This table holds the outward shift of the neighbours and defect formation energy that I calculated for 8 sulfur vacancies in crystals that contain sulfur. The calculations were done with MACE-MPA-0 in MACE 0.3.16.

\begin{tabular}{lrrrr}
\hline
crystal & crystal structure & defect & mean outward shift of neighbours (Å) & defect formation energy (eV) \\
\hline
Sn4Te2SeS & P2/m & S vacancy, −1.5\% biaxial strain in the (001) plane, cell of 31 atoms & 0.00 & 1.5 \\
SnPb3S4 & P4/mmm & S vacancy (next to 5 Pb and 1 Sn), cell of 31 atoms & -0.01 & 1.9 \\
Pb4Se3S & P4/mmm & S vacancy, cell of 31 atoms & 0.09 & 2.0 \\
KBiS2 & R-3m & S vacancy, cell of 27 atoms & 0.04 & 2.3 \\
ZnGa2S4 & I-4 & S vacancy, cell of 34 atoms & -0.11 & 2.8 \\
MgZn3S4 & P3m1 & S vacancy (site 1 of 4), cell of 31 atoms & -0.19 & 3.8 \\
Zn5SeS4 & R3m & S vacancy (site 4 of 4), cell of 29 atoms & -0.27 & 3.8 \\
Mg4TeSe2S & Cm & S vacancy, cell of 31 atoms & -0.31 & 4.5 \\
\hline
\end{tabular}

Crystals with a higher defect formation energy mostly have a smaller outward shift of the neighbours. This does not hold for the S vacancy in Pb4Se3S and the S vacancy in Sn4Te2SeS. Although the S vacancy in Pb4Se3S has the higher defect formation energy (2.0 eV against 1.5 eV), its outward shift of the neighbours of 0.09 Å is larger than that of the S vacancy in Sn4Te2SeS, 0.00 Å. Here every defect is neutral, and the energies count atoms as exchanged with the pure elements.